Calculations with revPBE in VASP gave the volume per atom and minimum direct gap of 9 crystals that contain germanium, which are listed in the table. Mean atomic masses were taken from the formulas, not from the calculations.

| crystal | volume per atom (Å³) | mean atomic mass (u) | minimum direct gap (eV) |
|---|---|---|---|
| SiGe (R-3m) | 22.5 | 50.36 | 0.36 |
| SiGe (P3m1) | 22.4 | 50.36 | 0.20 |
| SiGe (zinc blende) | 22.5 | 50.36 | 1.21 |
| Sr2ZrGeO6 (Fm-3m) | 13.1 | 43.51 | 3.99 |
| Si3Ge (P3m1) | 21.5 | 39.22 | 0.62 |
| Sr2TiGeO6 (Fm-3m) | 12.1 | 39.17 | 2.65 |
| Si5Ge (Imm2) | 21.2 | 35.51 | 1.11 |
| Si7Ge (P-4m2) | 21.1 | 33.65 | 0.75 |
| Si3Ge3N8 (R-3m) | 9.4 | 29.59 | 1.67 |

- Of all entries, Sr2ZrGeO6 had the largest minimum direct gap, at 3.99 eV, and SiGe (P3m1) the smallest, at 0.20 eV.
- In most pairs of crystals, the one with the larger minimum direct gap had the smaller volume per atom.
- An example that did not follow was SiGe (zinc blende) against Si3Ge. The minimum direct gap was 1.21 eV for SiGe (zinc blende) and 0.62 eV for Si3Ge, yet the volume per atom of SiGe (zinc blende) (22.5 Å³) was larger than that of Si3Ge (21.5 Å³).